How crystals that contain tungsten compare: maximum zone-centre phonon frequency without LO shift and mean nearest-neighbour distance

SIESTA 5.4.2 was used to compute the maximum zone-centre phonon frequency without LO shift and mean nearest-neighbour distance of 8 crystals that contain tungsten with PBEsol. The table collects the results.

| crystal | max. phonon at Γ, no LO shift (cm⁻¹) | mean nearest-neighbour distance (Å) |
|---|---|---|
| NbW (Cmme) | 230.5 | 2.739 |
| WGe (WC type) | 273.8 | 2.573 |
| Al3W (I4/mmm) | 380.8 | 2.700 |
| WS3 (P6/mmm) | 475.4 | 2.320 |
| WMoN2 (Pmm2) | 588.8 | 2.162 |
| WC (zinc blende) | 629.6 | 2.022 |
| WMoO6 (P4mm) | 1015.2 | 1.822 |
| WO3 (P4/nmm) | 1044.4 | 1.836 |

NbW has the largest mean nearest-neighbour distance in the table, at 2.739 Å. WMoO6 has the smallest, at 1.822 Å. As a rule, the mean nearest-neighbour distance goes down as the maximum zone-centre phonon frequency without LO shift goes up. It is a tendency, not a law. Al3W and WGe go against the trend. The maximum zone-centre phonon frequency without LO shift is 380.8 cm⁻¹ for Al3W and 273.8 cm⁻¹ for WGe. But the mean nearest-neighbour distance is 2.700 Å for Al3W and 2.573 Å for WGe, so it is larger for Al3W.